The band gap and effective electron mass reported here for 7 crystals that contain germanium are calculated values. They were obtained with GPAW, using MS2. The crystal structures were relaxed beforehand with PBE.

| crystal | band gap (eV) | electron mass (mₑ) |
|---|---|---|
| RbGeIBr2 (P4/mmm) | 0.48 | 0.09 |
| Ga2Ge2O7 (Fd-3m) | 0.84 | 0.15 |
| In2Ge2O7 (Fd-3m) | 1.28 | 0.17 |
| TiGeO3 (Amm2) | 2.30 | 1.59 |
| Si3Ge3N8 (P-6) | 3.35 | 0.34 |
| ZrHfSiGeO8 (I-4m2) | 4.99 | 1.61 |
| SiGeO4 (I-4) | 5.04 | 0.55 |

Where the effective electron mass is larger, the band gap is mostly larger too. An exception to this trend is TiGeO3: its effective electron mass is larger than that of Si3Ge3N8 (1.59 mₑ vs 0.34 mₑ), yet its band gap is smaller (2.30 eV vs 3.35 eV). The largest band gap in the table is found for SiGeO4, at 5.04 eV, and the smallest for RbGeIBr2, at 0.48 eV.